We ran PBE calculations in the unnamed plane-wave code for 8 aluminium-doped crystals. The table gives the resulting distance to the site's neighbours, substitution energy and change in volume per atom for each of them.

| crystal | crystal structure | defect | mean distance to neighbours (Å) | substitution energy (eV) | change in volume (%) |
|---|---|---|---|---|---|
| MnZn | CsCl type | Al-doped, cell of 32 atoms | 2.628 | -0.2 | 0.080 |
| Si7Ge2C | Cm | Al-doped, cell of 40 atoms | 2.411 | 0.7 | 0.237 |
| Si2GeSn | R3m | Al-doped, cell of 28 atoms | 2.578 | 0.4 | 0.451 |
| Ti7PtSi8 | Pm | Al-doped, cell of 32 atoms | 2.654 | 0.3 | 0.626 |
| WSiGe | Pmmn | Al-doped, cell of 24 atoms | 2.702 | -0.7 | -0.168 |
| MgZnSe2 | R3m | Al-doped, cell of 28 atoms | 2.473 | 0.8 | 1.749 |
| Si5GeN8 | I-4 | Al-doped, cell of 56 atoms | 1.887 | 0.8 | 0.746 |
| ZnHg2Te3 | C2 | Al-doped, cell of 24 atoms | 2.677 | 0.0 | 0.285 |

There is a general tendency for a higher substitution energy to come with a smaller distance to the site's neighbours, with some exceptions. Compare Al-doped Ti7PtSi8 with Al-doped MnZn: the substitution energy is higher for Al-doped Ti7PtSi8 (0.3 eV against -0.2 eV), while the distance to the site's neighbours is larger (2.654 Å against 2.628 Å). The defects are neutral, and their energies refer to atoms exchanged with the pure elements.